# Table of crystals that contain selenium with minimum direct gaps

Below are 18 crystals that contain selenium. Their minimum direct gaps were calculated with HSE06@PBE. The program was GPAW. Structure relaxation was done separately, with PBE+D3(BJ). Note the difference between the columns. The mean atomic mass follows from the formula, not from the calculations.

```
crystal      structure  mean atomic mass (u)  minimum direct gap (eV)
Sb4Te3Se3       Pmn2_1                   111                    0.740
Zr2Se3S             Cm                    75                    0.902
Ga3In5Se6S2       P3m1                    83                    1.161
ZrHf3Se8          P2/m                   105                    1.163
P2Se3             Pnma                    60                    1.226
As2Se3            Pnma                    77                    1.258
Mo2TeSe3          Pmm2                    93                    1.353
PtSnSeS3            Pm                    81                    1.407
Mo4Te2Se3S3         Pm                    81                    1.426
W2Mo2Te3Se5       P3m1                   111                    1.638
Zr3HfSe7S         P3m1                    86                    1.893
ZrSn4Se2S8        P3m1                    65                    1.894
Zr2Hf2Se5S3       P3m1                    86                    1.918
Ga3SeS2           C2/m                    59                    2.026
Sb2SeSI2        Pmc2_1                   101                    2.032
Hf5Se8S2         P-3m1                   106                    2.140
Al2SeS              Cm                    41                    2.368
SiSe2             Ibam                    62                    2.671
```

Compare the mean atomic mass with the minimum direct gap. No clear pattern appears. SiSe2 has the largest minimum direct gap, with 2.671 eV. Sb4Te3Se3 has the smallest, with 0.740 eV. ZrHf3Se8 (105 u) and Hf5Se8S2 (106 u) are close in mean atomic mass. In minimum direct gap they are far apart, at 1.163 eV and 2.140 eV.